Here, 9 point defects in crystals that contain silicon are listed with their change in volume per atom, maximum gap near the Fermi level and substitution energy. Each value was computed with PBEsol in VASP 6.6.1.

```
crystal    crystal structure                      defect  change in volume (%)  max. gap near the Fermi level (eV)  substitution energy (eV)
SiPbC2                  P3m1  Al-doped, cell of 36 atoms                   0.6                               0.339                      0.17
CdSiAs2                I-42d  In-doped, cell of 32 atoms                   0.9                               0.400                      0.65
NbSi2BiO8              I-4m2   P-doped, cell of 36 atoms                   3.7                               0.461                      6.51
TiSiO4                  Cmmm  Ag-doped, cell of 24 atoms                   4.9                               0.688                      9.22
Si4SnC5                   Cm  Al-doped, cell of 30 atoms                   1.0                               1.019                      1.41
SiC                 wurtzite   P-doped, cell of 48 atoms                   2.3                               1.901                      2.89
HfSi2SnO8              I-4m2  In-doped, cell of 36 atoms                   4.0                               2.437                      7.71
Mg2SiGeN4               P2_1   B-doped, cell of 32 atoms                  -2.0                               3.095                      3.66
ZrHfSi2O8              I-4m2  Ge-doped, cell of 36 atoms                   1.3                               4.746                      3.73
```

Most crystals with a higher substitution energy also show a larger change in volume per atom. This does not have to hold for every pair. One exception can be seen when B-doped Mg2SiGeN4 is compared with In-doped CdSiAs2. B-doped Mg2SiGeN4 has the higher substitution energy, 3.66 eV against 0.65 eV. But its change in volume per atom is smaller, -2.0 % against 0.9 %.

B-doped Mg2SiGeN4 and Ge-doped ZrHfSi2O8 have nearly the same substitution energy, 3.66 eV and 3.73 eV. Their change in volume per atom, however, is clearly different: -2.0 % against 1.3 %. The 4 crystals that contain oxygen have a mean change in volume per atom of 3.5 %. The other crystals have a mean change in volume per atom of 0.6 %. The change in volume per atom ranges from -2.0 % for B-doped Mg2SiGeN4 to 4.9 % for Ag-doped TiSiO4. Two conditions apply to the defects. They are neutral. Their energies are taken relative to the pure elements, with which atoms are exchanged.